The density and mean nearest-neighbour distance of 6 crystals that contain palladium were computed at the HSE12s level with the unnamed plane-wave code. The table below collects the results. The mean atomic mass required no calculation. It was determined from the formula of each crystal.

```
crystal     structure  mean atomic mass (u)  density (g/cm³)  mean nearest-neighbour distance (Å)
CoPdO2           R-3m                    49              8.2                                1.906
Cu4PdSn            C2                    80              9.4                                2.674
In4CoPd        P4/mmm                   104              8.4                                2.681
In4CuPd        P4/mmm                   105              8.1                                2.756
In8CoCuPd2     I4/mmm                   104              8.3                                2.684
SrPdAs       P6_3/mmc                    90              6.3                                2.759
```

Of all entries, the mean nearest-neighbour distance of SrPdAs was largest (2.759 Å), and that of CoPdO2 was smallest (1.906 Å). Density and mean nearest-neighbour distance tended to move in opposite directions: where the density was higher, the mean nearest-neighbour distance was mostly smaller. In4CoPd and CoPdO2 did not follow this tendency. In4CoPd had the higher density of the two (8.4 g/cm³ against 8.2 g/cm³), but its mean nearest-neighbour distance of 2.681 Å was larger than the 1.906 Å of CoPdO2. The density of CoPdO2 (8.2 g/cm³) was close to that of In8CoCuPd2 (8.3 g/cm³). Their mean nearest-neighbour distance, however, was clearly different, at 1.906 Å and 2.684 Å.